Crystals that contain magnesium: volume per atom and bulk modulus

Listed below are 17 crystals that contain magnesium with their volume per atom and bulk modulus. These are calculated values, obtained with PET-MAD-S 1.6 in UPET 0.3.1.

```
crystal             volume per atom (Å³)  bulk modulus (GPa)
MgZn4O5 (I-4m2)                    11.80                 141
Mg2PI (P3m1)                       25.17                  47
Mg6TeSe3S2 (Pm)                    26.17                  48
Mg3Zn2CdSe3S3 (Cm)                 23.66                  56
MgNb6In (Pm-3)                     18.76                 133
LaMg2Te3F (P-6m2)                  25.54                  56
MgCd3Se2S2 (P3m1)                  26.35                  54
Mg3GaAs (Pm-3m)                    24.84                  38
MgZnTeSe (Pmm2)                    27.61                  46
Mg2Zn2TeSeS2 (P1)                  24.21                  55
Mg10TlPb (C2)                      23.19                  40
CaMg2AsN (C2/m)                    21.34                  53
Mg2GeSnAs2P2 (C2)                  24.92                  58
MgCd2HgSe4 (I-42m)                 28.40                  47
MgZnHF3 (Cmcm)                     10.72                  89
MgAl2Se4 (spinel)                  22.20                  70
Mg4TiN4 (P-43m)                    12.35                 130
```

Crystals with a higher bulk modulus tend, on the whole, to have a smaller volume per atom. This does not hold for LaMg2Te3F and Mg10TlPb. The bulk modulus of LaMg2Te3F is higher, at 56 GPa against 40 GPa, but its volume per atom is larger, at 25.54 Å³ against 23.19 Å³. At 28.40 Å³, the volume per atom of MgCd2HgSe4 is the largest in the table. That of MgZnHF3, at 10.72 Å³, is the smallest.